Results for crystals of space group P3m1: density and Fermi velocity

Using VASP at the AM05 level, the density and Fermi velocity were computed for 15 crystals of space group P3m1, and the table below reports them.

| crystal | density (g/cm³) | mean Fermi velocity (×10⁵ m/s) |
|---|---|---|
| TaWMo | 15.9 | 7.5 |
| AlCuPt | 11.5 | 7.0 |
| GeSnPbC | 7.6 | 6.8 |
| AlCuIr | 11.7 | 5.5 |
| NbAlPC | 4.3 | 5.4 |
| NbVBC | 6.8 | 5.3 |
| AlNiCu | 6.9 | 4.9 |
| In2CO | 6.5 | 4.3 |
| CdHgSbCl | 5.7 | 3.9 |
| NbAlCO | 5.0 | 3.8 |
| CdHgAsCl | 5.8 | 3.2 |
| NbMoSiC | 7.3 | 2.8 |
| TiGeSnC | 5.7 | 2.8 |
| NbAlCN | 4.9 | 2.3 |
| AlCuO2 | 4.6 | 1.1 |

For most pairs of crystals in the table, the one whose density is higher also has the higher Fermi velocity. Not every pair fits the tendency. The density of NbMoSiC (7.3 g/cm³) is higher than that of NbAlPC (4.3 g/cm³), but the Fermi velocity of NbMoSiC, 2.8 ×10⁵ m/s, is lower than the 5.4 ×10⁵ m/s found for NbAlPC. A mean Fermi velocity of 3.1 ×10⁵ m/s is found for the 3 crystals that contain oxygen, and one of 4.8 ×10⁵ m/s for the remaining crystals.